Films that contain sulfur compared by band gap and electron affinity

For 12 films that contain sulfur, the band gap and electron affinity were calculated with PBE in VASP, and the results are collected below. The crystal structures had been relaxed beforehand with a different method, LDA.

```
crystal	crystal structure	film	band gap (eV)	electron affinity (eV)
BeGaAgS3(100)	P-1	14.6 Å	0.91	5.30
CdHgSeS(11-20)	P3m1	8.4 Å	1.32	4.33
Ge5Te4S(010)	Cm	6.1 Å	0.41	4.22
Li2Bi2Se3S(100)	Imm2	14.0 Å	0.77	4.02
Ga2S3(100)	Imm2	12.6 Å	1.97	4.01
MgSnTeS(11-20)	R3m	10.1 Å	0.60	3.82
AgGaS2(110)	I-42d	4.0 Å	2.58	3.68
Zn2GeS4(101)	I-42m	14.0 Å	2.57	3.63
MgSnSeS(11-20)	R3m	5.9 Å	1.66	3.17
MgZn2S3(010)	Cm	11.5 Å	2.76	3.17
NaAlSeS(11-20)	R3m	12.6 Å	2.01	2.85
Na2S(110)	antifluorite	20.3 Å	2.41	2.20
```

Crystals with a larger electron affinity tend to have a smaller band gap. Not every pair fits, however. Compared with MgSnTeS(11-20), CdHgSeS(11-20) has the larger electron affinity, 4.33 eV against 3.82 eV, and still its band gap of 1.32 eV is larger than the 0.60 eV of MgSnTeS(11-20). The same departure appears when AgGaS2(110) is set against NaAlSeS(11-20), since AgGaS2(110) has the larger electron affinity of the two (3.68 eV versus 2.85 eV) while its band gap is larger, at 2.58 eV as opposed to 2.01 eV. Among the crystals, 3 contain gallium. Their electron affinity averages 4.33 eV, while that of the others averages 3.49 eV. For Li2Bi2Se3S(100) and Ga2S3(100), the electron affinities nearly agree at 4.02 eV and 4.01 eV, while the band gaps, 0.77 eV and 1.97 eV, are clearly apart. The electron affinity ranges from 2.20 eV for Na2S(110) up to 5.30 eV for BeGaAgS3(100).